Crystals with the half-Heusler structure: Debye temperature and lattice parameter a

Here are calculated Debye temperature and lattice parameter a for 9 crystals with the half-Heusler structure. The calculations were done with PBEsol in VASP.

| crystal | elastic Debye temperature (K) | a (Å) |
|---|---|---|
| VRuSb | 313 | 5.9732 |
| HfNiSi | 421 | 5.7203 |
| MgPtSb | 248 | 6.2731 |
| LuAuSn | 234 | 6.5577 |
| RuWSi | 373 | 5.7742 |
| NbRhGe | 380 | 5.9066 |
| HfAlCu | 355 | 5.9302 |
| LiCdP | 369 | 6.0443 |
| LiInGe | 317 | 6.2894 |

The highest Debye temperature in the table belongs to HfNiSi (421 K), the lowest to LuAuSn (234 K). Sorting by Debye temperature puts the crystals roughly, but not exactly, in order of falling lattice parameter a. NbRhGe does not fit the trend. Compared with RuWSi, its Debye temperature is higher (380 K against 373 K), while its lattice parameter a is larger (5.9066 Å against 5.7742 Å).